Crystals that contain aluminium: formation energy, effective electron mass and mean nearest-neighbour distance

The table lists the formation energy, effective electron mass and mean nearest-neighbour distance of 16 crystals that contain aluminium, calculated with PBEsol in VASP.

| crystal | formation energy (eV/atom) | electron mass (mₑ) | mean nearest-neighbour distance (Å) |
|---|---|---|---|
| Zn3AlGaO6 (R3m) | -1.8943 | 0.22 | 1.941 |
| AlIn5Ag6O12 (P-31m) | -1.2460 | 0.32 | 2.056 |
| Sc2AlGaInN5 (Imm2) | -1.0400 | 0.44 | 2.134 |
| Y3Al3In2N8 (Cm) | -0.9993 | 0.47 | 2.171 |
| AlGaCu2S4 (I-4) | -0.7271 | 0.18 | 2.273 |
| Y4AlGaIn4N10 (P2/m) | -0.7843 | 0.17 | 2.296 |
| Al5GaP6 (P3m1) | -0.5447 | 0.36 | 2.366 |
| AlAgHg2S4 (I-42m) | -0.4604 | 0.09 | 2.369 |
| AlAgSeS (P-4) | -0.6624 | 0.16 | 2.375 |
| Al7InSb2As2P4 (Cm) | -0.3315 | 0.35 | 2.427 |
| Al3In3As2P4 (Cm) | -0.3397 | 0.15 | 2.433 |
| AlAgSiTe3Se (P1) | -0.2576 | 0.46 | 2.474 |
| Al3GaSbAs3 (Pmm2) | -0.2962 | 0.11 | 2.494 |
| Al2In3As5 (Imm2) | -0.2839 | 0.04 | 2.512 |
| Al3In2Sb2As3 (Cm) | -0.2069 | 0.05 | 2.543 |
| Al4GaSb4As (Cm) | -0.1475 | 0.21 | 2.588 |

Al4GaSb4As has the largest mean nearest-neighbour distance in the table, 2.588 Å, and Zn3AlGaO6 the smallest, 1.941 Å. In most cases, a crystal with a higher formation energy also has a larger mean nearest-neighbour distance. AlGaCu2S4 goes against this tendency. Its formation energy is higher than that of Y4AlGaIn4N10 (-0.7271 eV/atom against -0.7843 eV/atom), yet its mean nearest-neighbour distance, 2.273 Å, is smaller than the 2.296 Å of Y4AlGaIn4N10.